Films with (11-20) faces: ionisation energy, electron affinity and band gap

Calculations with r2SCAN in VASP 6.6.1 give the ionisation energy, electron affinity and band gap of the 11 films with (11-20) faces listed here.

```
crystal           crystal structure              film  ionisation energy (eV)  electron affinity (eV)  band gap (eV)
CaClF(11-20)               P6_3/mmc             3.9 Å                   8.390                   2.214           6.18
MgTe(11-20)                wurtzite             9.2 Å                   6.195                   2.849           3.35
Mg4Se3S(11-20)                P-6m2             4.5 Å                   6.135                   2.924           3.21
AlAs(11-20)                wurtzite             6.0 Å                   5.737                   4.358           1.38
Al4GaAsP4(11-20)                R3m             5.8 Å                   5.718                   5.023           0.69
GaBP2(11-20)                    R3m             7.1 Å                   5.589                   4.559           1.03
CdPbSeS(11-20)                  R3m             8.1 Å                   5.003                   3.117           1.89
Ge(11-20)                  P6_3/mmc  10.0 Å, H-capped                   4.569                   3.243           1.33
Si(11-20)                       R-3  16.4 Å, H-capped                   4.485                   4.000           0.49
ScAlN2(11-20)                   R3m             8.2 Å                   4.277                   2.042           2.23
CsCd4As3(11-20)                R-3m            11.2 Å                   4.016                   3.806           0.21
```

- Of the crystals in the table, CaClF(11-20) has the highest ionisation energy at 8.390 eV, and CsCd4As3(11-20) has the lowest, at 4.016 eV.
- The ionisation energy generally follows the band gap. A larger band gap usually comes with a higher ionisation energy, though not in every case.
- ScAlN2(11-20) and Al4GaAsP4(11-20) go against this tendency. The band gap of ScAlN2(11-20) is larger (2.23 eV against 0.69 eV), while its ionisation energy is lower: 4.277 eV against 5.718 eV.